Calculated here with PBE+D3(BJ) in VASP 6.6.1: formation energy, maximum atomic spin moment and volume per atom of 7 crystals that contain tellurium, one row per crystal.

```
crystal     structure  formation energy (eV/atom)  max. spin moment of an atom (μB)  volume per atom (Å³)
VSbTe4          P-6m2                     -0.0644                               0.9                26.661
Hf2VTe3Se3       P3m1                     -0.8445                               1.3                24.811
Ti2VTe3Se3       P3m1                     -0.7654                               1.1                22.617
VPtTe2Se2          Pm                     -0.3627                               1.2                21.908
V2TeSe3        Pmn2_1                     -0.5840                               0.8                20.412
V4Te3Se2S3       P3m1                     -0.6221                               0.8                19.589
Fe4TeS3          P4mm                     -0.4453                               0.2                16.618
```

Set side by side, volume per atom and maximum atomic spin moment mostly move in the same direction, a larger volume per atom going with a larger maximum atomic spin moment. Compared with VPtTe2Se2, VSbTe4 has a larger volume per atom, 26.661 Å³ against 21.908 Å³, and nevertheless a smaller maximum atomic spin moment, 0.9 μB against 1.2 μB.